Calculated with PBE0@PBE in GPAW, the minimum direct gaps of 9 crystals of three elements are collected in the table below. The crystal structures had been relaxed with r2SCAN before these calculations. Mean atomic masses in the table follow directly from the formulas and are not results of the calculations.

```
crystal,structure,mean atomic mass (u),minimum direct gap (eV)
Pb2SbBr,P3m1,154.0,1.3
ZnHgS2,Cm,82.5,2.1
Al5Ga3As8,P3m1,59.0,2.3
Ca2PbO4,Pbam,50.2,3.7
YNbO4,P2_1/c,41.0,4.8
K2SnCl6,P4/mnc,45.5,4.8
HfSnO4,P-42_1m,60.2,5.2
Si3SnO8,P-4m2,27.6,6.3
Na3YCl6,R-3,37.1,7.8
```

The largest minimum direct gap in the table belongs to Na3YCl6 (7.8 eV), the smallest to Pb2SbBr (1.3 eV). In general, a larger minimum direct gap goes with a lower mean atomic mass in this table. The tendency does not hold for HfSnO4 and Ca2PbO4. Of the two, HfSnO4 has the larger minimum direct gap (5.2 eV against 3.7 eV), while its mean atomic mass is higher: 60.2 u against 50.2 u.